Calculated with PET-OMat-S in UPET 0.3.1, the minimum optical phonon frequency, shear modulus, density and elastic constant C44 of 16 crystals of three elements are collected in the table below.

```
crystal            min. optical phonon at Γ (cm⁻¹)  shear modulus (GPa)  density (g/cm³)  C44 (GPa)
VSi5C6 (P3m1)                                  101                  133            3.412      90.36
Al10NiW (P312)                                  74                   49            4.634      41.55
Co4RuSi10 (R-3m)                                72                   64            5.141      70.58
ZnBe4Ag (F-43m)                                158                   90            5.563      86.85
TiWTe8 (P422)                                   64                   18            7.152      11.23
Ba3Pb2O7 (I4/mmm)                               44                   53            7.376      49.06
PdPtSi4 (R-3m)                                  44                   30            7.385      19.99
Zr7HfN8 (I4/mmm)                               120                  130            7.987     101.20
ScZn3Ag4 (Im-3m)                               -27                   13            8.018      34.25
Co5AuSn6 (P-3m1)                                54                   37            9.136      61.47
AlGaMo6 (Pm-3)                                 135                   99            9.150      88.22
HfCo2Si (P4/mmm)                               120                   66           10.411      71.28
Mn3Co3Pt2 (P-4m2)                               89                   82           12.007     113.39
AgAu2Sn (P4/mmm)                                54                   16           12.989      21.37
Hf5C2N3 (I4/mmm)                                87                  160           13.241     137.19
MnFe2Pt3 (P4/mmm)                               61                   74           14.562      95.17
```

The shear modulus ranges from 13 GPa for ScZn3Ag4 to 160 GPa for Hf5C2N3. Taken over the whole table, a higher elastic constant C44 is mostly found together with a higher shear modulus. With a shear modulus of 133 GPa, VSi5C6 exceeds Mn3Co3Pt2 (82 GPa) in this respect, yet the elastic constant C44 of VSi5C6, 90.36 GPa, is lower than that of Mn3Co3Pt2, 113.39 GPa. A further case runs counter to this pattern. Of the two, ZnBe4Ag has the higher shear modulus (90 GPa, against 74 GPa for MnFe2Pt3), and still its elastic constant C44 is lower, with 86.85 GPa compared with 95.17 GPa. On average, the shear modulus is 119 GPa for the 3 crystals that contain hafnium and 58 GPa for the rest. In the table below, a negative frequency denotes an imaginary phonon frequency. Such a value means that the structure is not stable in this form.